### Calculated density of states near the Fermi level and defect formation energy in point defects in crystals that contain nitrogen

Calculated density of states near the Fermi level and defect formation energy are given here for 10 point defects in crystals that contain nitrogen. The method is PBEsol, and the program is CP2K.

```
crystal    crystal structure                                                                         defect  DOS within 0.4 eV of the Fermi level (states/eV per atom)  defect formation energy (eV)
Hf3TiN4                Pm-3m                                            Ti-on-Hf antisite, cell of 32 atoms                                                        0.4                           0.2
NbMoN2                 P-6m2                                               H interstitial, cell of 37 atoms                                                        0.4                           1.4
ZrMoN2                 P-6m2         Mo vacancy, −0.5% biaxial strain in the (0001) plane, cell of 35 atoms                                                        0.5                           0.7
WN                   WC type                                               B interstitial, cell of 37 atoms                                                        0.4                           2.9
TiNbCN                 I-4m2                            C vacancy (next to 2 Nb and 4 Ti), cell of 31 atoms                                                        0.4                           1.3
TaNb5C2N4                 Cm                                     Nb vacancy (site 5 of 5), cell of 23 atoms                                                        0.3                           3.7
TaNb4N5                P-6m2                              Ta-on-Nb antisite (site 1 of 2), cell of 40 atoms                                                        0.1                          -0.2
Zr5CN4                  R-3m                                     Zr vacancy (site 1 of 3), cell of 29 atoms                                                        0.2                           4.1
ZrHfN2                 P-6m2  Zr-on-Hf antisite, −1.2% biaxial strain in the (0001) plane, cell of 36 atoms                                                        0.3                           0.2
Nb2CN                   R-3m                                                    C vacancy, cell of 27 atoms                                                        0.4                           1.0
```

Across this table, knowing the defect formation energy of a crystal says little about its density of states near the Fermi level. Averaged over the 4 crystals that contain carbon, the defect formation energy is 2.5 eV. Averaged over the others, it is 0.9 eV.

Each defect is neutral. Atoms added or removed are taken from or given to the pure elements.